Results for crystals of space group Ama2: formation energy, volume per atom and density

The formation energy, volume per atom and density shown here for 12 crystals of space group Ama2 come from PBEsol calculations run in Quantum ESPRESSO. Unlike the other columns, the mean atomic mass comes directly from the formula.

```json
[
  {"crystal": "ReW2Mo", "formation energy (eV/atom)": 0.0187, "mean atomic mass (u)": 162.46, "volume per atom (Å³)": 15.46, "density (g/cm³)": 17.5},
  {"crystal": "CoCuAg2", "formation energy (eV/atom)": 0.3088, "mean atomic mass (u)": 84.55, "volume per atom (Å³)": 13.97, "density (g/cm³)": 10.0},
  {"crystal": "Mn2FeSn", "formation energy (eV/atom)": 0.0831, "mean atomic mass (u)": 71.11, "volume per atom (Å³)": 13.20, "density (g/cm³)": 8.9},
  {"crystal": "CuAgHgGeTe4", "formation energy (eV/atom)": -0.0051, "mean atomic mass (u)": 119.38, "volume per atom (Å³)": 29.92, "density (g/cm³)": 6.6},
  {"crystal": "GaCd2AgO4", "formation energy (eV/atom)": -1.0577, "mean atomic mass (u)": 58.30, "volume per atom (Å³)": 14.76, "density (g/cm³)": 6.6},
  {"crystal": "CuAgHgGeSe4", "formation energy (eV/atom)": -0.1322, "mean atomic mass (u)": 95.06, "volume per atom (Å³)": 24.43, "density (g/cm³)": 6.5},
  {"crystal": "VMnBe", "formation energy (eV/atom)": -0.1726, "mean atomic mass (u)": 38.30, "volume per atom (Å³)": 10.41, "density (g/cm³)": 6.1},
  {"crystal": "CdCu2GeTe4", "formation energy (eV/atom)": -0.0600, "mean atomic mass (u)": 102.82, "volume per atom (Å³)": 28.36, "density (g/cm³)": 6.0},
  {"crystal": "CuAgHgGeS4", "formation energy (eV/atom)": -0.1958, "mean atomic mass (u)": 71.61, "volume per atom (Å³)": 21.17, "density (g/cm³)": 5.6},
  {"crystal": "ZnGa2Se4", "formation energy (eV/atom)": -0.5977, "mean atomic mass (u)": 74.39, "volume per atom (Å³)": 23.52, "density (g/cm³)": 5.3},
  {"crystal": "Ga2SnO4", "formation energy (eV/atom)": -1.7100, "mean atomic mass (u)": 46.02, "volume per atom (Å³)": 14.80, "density (g/cm³)": 5.2},
  {"crystal": "CdCu2GeS4", "formation energy (eV/atom)": -0.3470, "mean atomic mass (u)": 55.05, "volume per atom (Å³)": 19.63, "density (g/cm³)": 4.7}
]
```

Where the formation energy is higher, the density tends to be higher too. Compared with GaCd2AgO4, CdCu2GeTe4 has the higher formation energy (−0.0600 eV/atom against −1.0577 eV/atom), yet its density, at 6.0 g/cm³ against 6.6 g/cm³, is lower.

With 17.5 g/cm³, ReW2Mo has the highest density listed, while CdCu2GeS4 has the lowest at 4.7 g/cm³. Density rises at each step along CuAgHgGeS4 5.6 g/cm³, CuAgHgGeSe4 6.5 g/cm³, CuAgHgGeTe4 6.6 g/cm³, where one element moves down its group.